For 8 crystals that contain arsenic I calculated the Fermi velocity and mean nearest-neighbour distance with PBEsol, using VASP, and the following table sets out the results. I have included the mean atomic mass, but it was not calculated in the same sense as the other columns. It comes from the formula alone.

```
crystal,mean Fermi velocity (×10⁵ m/s),mean atomic mass (u),mean nearest-neighbour distance (Å)
NaAs (zinc blende),2.640,49,2.80
RuSnAs2 (R3m),4.719,92,2.43
ZnGeAs2 (R3m),4.880,72,2.42
AuSbAsCl (R3m),4.905,107,2.73
NiAs2 (fluorite),5.519,70,2.50
AlBiAsP (Pmm2),5.525,85,2.50
GePbAs2 (R3m),7.080,107,2.60
AlBiSbAs (R3m),9.747,108,2.87
```

On the whole, crystals with a higher mean atomic mass also have a higher Fermi velocity, though the rule is not strict. Compare RuSnAs2 and NiAs2. The mean atomic mass is 92 u for RuSnAs2 and 70 u for NiAs2, the Fermi velocity 4.719 ×10⁵ m/s and 5.519 ×10⁵ m/s. Here the crystal with the higher mean atomic mass has the lower Fermi velocity, contrary to the trend. Here is another case that does not fit. Compared with AlBiAsP, AuSbAsCl has the higher mean atomic mass, 107 u against 85 u, and still its Fermi velocity is lower: 4.905 ×10⁵ m/s as opposed to 5.525 ×10⁵ m/s. I would single out AuSbAsCl and AlBiSbAs: close in mean atomic mass (107 u, 108 u), clearly apart in Fermi velocity (4.905 ×10⁵ m/s, 9.747 ×10⁵ m/s).